**Worked example: maximum zone-centre phonon frequency without LO shift, volume per atom and elastic constant C44 of crystals of three elements**

Let us work through a set of 12 crystals of three elements. Their maximum zone-centre phonon frequency without LO shift, volume per atom and elastic constant C44 were calculated with the unnamed plane-wave code at the PBEsol level and are listed below.

```
crystal                max. phonon at Γ, no LO shift (cm⁻¹)  volume per atom (Å³)  C44 (GPa)
MgHgTe2 (I-42d)                                       252.5                 33.90         18
Cs2Pb2O3 (R-3m)                                       614.9                 26.74          8
In7Au4Sb (P-43m)                                      146.8                 23.68         19
Ga6SbAs5 (P3m1)                                       266.4                 23.64         35
ThNiSn (half-Heusler)                                 155.0                 22.86         35
LiMgBi (half-Heusler)                                 367.4                 22.68         24
Al2CS (R3m)                                           730.4                 15.34         43
NbVMo (I4mm)                                          259.7                 15.19         27
TiRu2Ge (P4/mmm)                                      316.3                 13.76         68
AlCu2Ru (F-43m)                                       314.6                 12.45        119
Fe5Ni4Pt (P4/mmm)                                     295.4                 11.39        139
TaV2N3 (P-6m2)                                        662.3                  9.18        262
```

As a rule, a higher elastic constant C44 tends to come with a smaller volume per atom in this table, though not in every case. A departure from this is found for Ga6SbAs5 and LiMgBi. Although the elastic constant C44 of Ga6SbAs5 is higher (35 GPa versus 24 GPa), its volume per atom is larger (23.64 Å³ versus 22.68 Å³). The highest elastic constant C44 in the table belongs to TaV2N3 (262 GPa). The lowest belongs to Cs2Pb2O3 (8 GPa).